### A comparison of density of states near the Fermi level and volume per atom across crystals of space group Imm2

This table collects calculated density of states near the Fermi level and volume per atom for 8 crystals of space group Imm2. The calculations were carried out in CP2K with PBE+D4.

| crystal | DOS within 0.2 eV of the Fermi level (states/eV per atom) | volume per atom (Å³) |
|---|---|---|
| In3SbPN | 0.239 | 24.788 |
| Ga3SbPN | 0.204 | 19.404 |
| In3AsN2 | 0.095 | 19.361 |
| Al3SbPN | 0.207 | 18.480 |
| NaGaCuS3 | 0.390 | 18.091 |
| NaAlCuS3 | 0.326 | 17.674 |
| Ga3AsN2 | 0.049 | 14.605 |
| Al3AsN2 | 0.141 | 13.273 |

In this table there is no clear relationship between the density of states near the Fermi level and the volume per atom. For Al3AsN2 13.273 Å³, Ga3AsN2 14.605 Å³, In3AsN2 19.361 Å³, where one element moves down a group, each step gives a higher value of the volume per atom.

This type of calculation does not establish that every crystal listed can be made. Some of them exist only on paper.